Calculated outward shift of the neighbours and maximum shift of a host atom of point defects in crystals that contain phosphorus

The table below gives outward shift of the neighbours and maximum shift of a host atom for 8 point defects in crystals that contain phosphorus, calculated with MACE-MPA-0 using MACE 0.3.16.

| crystal | crystal structure | defect | mean outward shift of neighbours (Å) | max. shift of a host atom (Å) |
|---|---|---|---|---|
| LuNiP | half-Heusler | Lu vacancy, cell of 23 atoms | -0.972 | 0.972 |
| AlGa2In3P6 | P3m1 | P vacancy (site 5 of 6), cell of 35 atoms | -0.423 | 0.441 |
| Al4AsP3 | R3m | Al vacancy (site 1 of 4), cell of 31 atoms | -0.196 | 0.404 |
| GaP | wurtzite | P vacancy, cell of 35 atoms | -0.367 | 0.376 |
| Al2AsP | R-3m | Al-on-P antisite, cell of 52 atoms | 0.206 | 0.211 |
| GaInAsP | P3m1 | Ga-on-In antisite, cell of 36 atoms | -0.131 | 0.138 |
| NbCrW2P2 | P4mm | Cr-on-Nb antisite, cell of 24 atoms | -0.043 | 0.113 |
| Ga3In2As4P | R3m | As-on-In antisite (next to 1 As and 3 P), cell of 30 atoms | -0.043 | 0.059 |

Of the crystals listed, the Lu vacancy in LuNiP has the largest maximum shift of a host atom (0.972 Å) and the As-on-In antisite in Ga3In2As4P the smallest (0.059 Å). Across the table, a larger outward shift of the neighbours tends to go with a smaller maximum shift of a host atom. The Al-on-P antisite in Al2AsP and the Cr-on-Nb antisite in NbCrW2P2 are an example where the tendency fails: the outward shift of the neighbours of the Al-on-P antisite in Al2AsP is larger (0.206 Å against -0.043 Å), and still its maximum shift of a host atom, 0.211 Å, is larger than the 0.113 Å found for the Cr-on-Nb antisite in NbCrW2P2. Averaging the maximum shift of a host atom over the 4 crystals that contain arsenic gives 0.203 Å. The same average over the other crystals gives 0.475 Å.